**Crystals of space group P-3m1: computed minimum direct gap, minimum optical phonon frequency and volume per atom**

The minimum direct gap, minimum optical phonon frequency and volume per atom of 18 crystals of space group P-3m1, calculated at the PBEsol level with VASP, are listed in the table. The mean atomic mass is not a calculated result but follows directly from the chemical formula.

```
crystal     mean atomic mass (u)  minimum direct gap (eV)  min. optical phonon at Γ (cm⁻¹)  volume per atom (Å³)
Ca3ZrTi2O9                 30.08                     2.41                           -191.7                  12.3
Li2GaBiO4                  44.57                     2.19                           -135.1                  13.6
Li2ScInO4                  29.71                     2.37                           -123.7                  12.9
Ca2NF                      28.29                     1.67                            -47.5                  15.4
Cs2PtC2                    96.98                     1.21                             26.6                  28.2
Na3LiS4                    25.52                     1.29                             32.2                  20.2
CsRbCl2                    72.32                     4.87                             47.6                  37.9
Li2CuCl3                   30.63                     2.46                             48.2                  16.1
NaLi2LaBi2                 98.96                     0.81                             66.9                  25.2
CaAg2S2                    63.99                     0.77                             78.6                  19.8
MgCd2F6                    40.35                     3.73                             81.4                  12.1
CaBe2As2                   41.59                     1.32                             84.1                  17.3
YGa2InO6                   43.92                     2.20                             90.7                  11.9
SrCa2S3                    43.99                     2.88                            105.8                  23.8
NaIrS2                     69.83                     1.19                            113.9                  17.8
BaLi2S2                    43.07                     2.96                            128.2                  22.0
Li2TiN2                    17.95                     1.49                            137.3                   8.7
CaBe2P2                    24.01                     1.34                            139.7                  15.6
```

The mean atomic masses are not ordered in any evident manner by the minimum optical phonon frequencies. With 139.7 cm⁻¹, the minimum optical phonon frequency of CaBe2P2 is the highest in the set. The lowest minimum optical phonon frequency, -191.7 cm⁻¹, is calculated for Ca3ZrTi2O9.

A negative frequency in the table is to be read as an imaginary one, and it signifies that the structure is unstable in this form.